This table contains elastic constant C12, mean nearest-neighbour distance and shear modulus of 16 crystals of space group Im-3m, computed at the MACE-MPA-0 level with MACE.

| crystal | C12 (GPa) | mean nearest-neighbour distance (Å) | shear modulus (GPa) |
|---|---|---|---|
| Cs4GePb3Br12 | 9 | 3.17 | 8.92 |
| Ca3Cd8 | 32 | 3.09 | 15.71 |
| AgTe3 | 20 | 3.07 | 19.41 |
| Ti3AlNi4 | 139 | 2.58 | 23.67 |
| Al7Pd3 | 79 | 2.57 | 43.32 |
| Ta7W | 188 | 2.86 | 45.70 |
| Ga4Co | 59 | 2.39 | 47.10 |
| V7Cu | 134 | 2.57 | 50.32 |
| Ga4Fe | 55 | 2.38 | 63.62 |
| V7Ru | 149 | 2.60 | 65.14 |
| Hf4Ni7Ge6 | 100 | 2.53 | 80.13 |
| Fe7W | 172 | 2.51 | 86.79 |
| Mn3FeNi12 | 152 | 2.51 | 99.63 |
| NbMo7 | 187 | 2.75 | 107.38 |
| TaW7 | 246 | 2.76 | 143.13 |
| Mn3FeRu12 | 183 | 2.66 | 150.60 |

Where the elastic constant C12 is higher, the shear modulus is usually higher too. An exception is seen for Ti3AlNi4 and Ga4Fe: Ti3AlNi4 has the higher elastic constant C12 of the two (139 GPa against 55 GPa), yet its shear modulus is lower (23.67 GPa against 63.62 GPa). A further exception is given by Ta7W and Hf4Ni7Ge6: the elastic constant C12 of Ta7W is higher (188 GPa against 100 GPa), yet its shear modulus is lower (45.70 GPa against 80.13 GPa). For Ta7W and NbMo7, the values of elastic constant C12 lie close together (188 GPa, 187 GPa), whereas those of shear modulus do not (45.70 GPa, 107.38 GPa).